Calculated density and lattice parameter a for crystals with the fluorite structure that contain fluorine

What follows is a table of density and lattice parameter a for 10 crystals with the fluorite structure that contain fluorine, computed with PET-OMat-S in UPET. I should add that the mean atomic mass was not calculated in the runs. You get it from the formula alone.

\begin{tabular}{lrrr}
\hline
crystal & density (g/cm³) & a (Å) & mean atomic mass (u) \\
\hline
BeF2 & 3.3 & 4.57 & 16 \\
MgF2 & 3.3 & 5.00 & 21 \\
ZnF2 & 5.2 & 5.08 & 34 \\
TiF2 & 4.1 & 5.19 & 29 \\
CdF2 & 6.0 & 5.49 & 50 \\
CaF2 & 3.1 & 5.52 & 26 \\
SrF2 & 4.1 & 5.87 & 42 \\
SnF2 & 5.1 & 5.89 & 52 \\
PbF2 & 7.6 & 5.99 & 82 \\
BaF2 & 4.7 & 6.28 & 58 \\
\hline
\end{tabular}

- The lattice parameter a ranges from 4.57 Å for BeF2 up to 6.28 Å for BaF2.
- There is a tendency for a larger lattice parameter a to go with a higher mean atomic mass. It is a tendency, not a strict rule.
- An example that does not fit is CaF2, whose lattice parameter a of 5.52 Å is larger than the 5.08 Å of ZnF2, while its mean atomic mass, at 26 u, is lower than the 34 u of ZnF2.
- Take BeF2 4.57 Å, MgF2 5.00 Å, CaF2 5.52 Å, SrF2 5.87 Å, BaF2 6.28 Å. Only one element is replaced each time, by the next one down the same group, and the lattice parameter a goes up at each step.